The table covers 9 crystals of space group P4/mmm. Their density of states near the Fermi level and Fermi velocity were not measured but calculated, using PBE as implemented in GPAW 26.7.0. The crystal structures had been relaxed with LDA before these calculations. The mean atomic mass was worked out from the formula and was not part of the computed results.

```
crystal	DOS within 0.2 eV of the Fermi level (states/eV per atom)	mean Fermi velocity (×10⁵ m/s)	mean atomic mass (u)
MnGa	0.447	5.310	62.3
ZrTa2Fe	0.884	3.600	127.2
HfTiN2	0.378	7.844	63.6
HfTa2Fe	0.819	3.894	149.1
GaCuSe2	0.392	7.676	72.8
ScTa2Fe	0.917	3.283	115.7
Ta2MnFe	0.635	3.700	118.2
HfTi2Fe	1.034	3.033	82.5
HgCdTe2	0.454	6.891	142.1
```

Of all entries, HfTiN2 had the highest Fermi velocity, at 7.844 ×10⁵ m/s, and HfTi2Fe the lowest, at 3.033 ×10⁵ m/s. A higher density of states near the Fermi level tended to go with a lower Fermi velocity in this table. Not every pair followed it. HfTa2Fe had a higher density of states near the Fermi level than Ta2MnFe (0.819 states/eV per atom against 0.635 states/eV per atom), but a Fermi velocity of 3.894 ×10⁵ m/s, which was higher than the 3.700 ×10⁵ m/s of Ta2MnFe.